### Electron mean free path at 300 K, mean nearest-neighbour distance and electron–phonon coupling constant for a set of crystals that contain zirconium

In this table, 12 crystals that contain zirconium appear with their electron mean free path at 300 K, mean nearest-neighbour distance and electron–phonon coupling constant. None of the numbers were measured. All were calculated with r2SCAN in the unnamed code.

| crystal | structure | electron mean free path at 300 K (nm) | mean nearest-neighbour distance (Å) | electron–phonon coupling λ |
|---|---|---|---|---|
| ZrVN | P4/nmm | 10.2 | 2.1133 | 0.31 |
| ZrHfTi2N4 | Pmm2 | 7.5 | 2.1822 | 0.40 |
| ZrTiN2 | P4/mmm | 2.7 | 2.2130 | 1.09 |
| ZrHf2TaN4 | P3m1 | 4.6 | 2.2332 | 0.58 |
| Zr6C5 | C2/m | 11.1 | 2.2724 | 0.27 |
| Zr3C | R-3c | 2.1 | 2.3072 | 0.70 |
| Zr2CN | P4/mmm | 8.5 | 2.3243 | 0.50 |
| Zr4AlSiN2 | P-6m2 | 4.6 | 2.4260 | 0.57 |
| ZrVSi2 | P4/mmm | 1.8 | 2.5678 | 1.35 |
| ZrNi2Sb | P6_3/mmc | 3.8 | 2.5970 | 0.55 |
| ZrHfTa2Si2 | Fmm2 | 5.8 | 2.6642 | 0.36 |
| Zr2AlSb3 | P-4m2 | 8.3 | 2.9131 | 0.37 |

- Across the table, a smaller electron–phonon coupling constant is mostly found in crystals whose electron mean free path at 300 K is longer.
- Against this tendency, Zr2CN has a longer electron mean free path at 300 K than ZrHfTa2Si2 (8.5 nm against 5.8 nm) but a larger electron–phonon coupling constant (0.50 against 0.36).
- The longest electron mean free path at 300 K in the table belongs to Zr6C5, at 11.1 nm, and the shortest to ZrVSi2, at 1.8 nm.